Table of distance to the site's neighbours and change in volume per atom for 13 point defects in crystals that contain tellurium. The calculations were done in Quantum ESPRESSO 7.5 with PBE.

| crystal | crystal structure | defect | mean distance to neighbours (Å) | change in volume (%) |
|---|---|---|---|---|
| CrTeC | Pmn2_1 | 25% N | 2.0995 | 0.5 |
| Cd2TeSe | P3m1 | P-doped, cell of 36 atoms | 2.5269 | -2.1 |
| Cd2TeS | P-4m2 | P-doped, cell of 32 atoms | 2.5393 | -0.2 |
| ZnTe | zinc blende | Li-doped, cell of 32 atoms | 2.6888 | -0.1 |
| HgCdTe2 | P-4m2 | 25% Al | 2.7341 | -0.4 |
| HgTe | zinc blende | 6.25% Sb | 2.7675 | -0.5 |
| TlCu2Te2 | I4/mmm | Li-doped, cell of 25 atoms | 2.8035 | 0.9 |
| HgZnTe2 | P3m1 | 25% Ga | 2.8308 | 2.4 |
| Ge2TeS | Pm | 25% Sb | 2.9223 | -3.7 |
| La2Sb2TeS | P4/nmm | Se-doped, cell of 24 atoms | 3.0731 | 0.8 |
| Cd3Hg2Te5 | R3m | Bi-doped, cell of 30 atoms | 3.0804 | 2.3 |
| ZrGeTe | P4/nmm | Se-doped, cell of 24 atoms | 3.2322 | -0.9 |
| LaTeF | P4/nmm | Sb-doped, cell of 24 atoms | 3.5055 | -0.2 |

Of all crystals in the table, Sb-doped LaTeF has the largest distance to the site's neighbours (3.5055 Å) and CrTeC with 25% N the smallest distance to the site's neighbours (2.0995 Å). In this table, change in volume per atom and distance to the site's neighbours don't show any clear relation.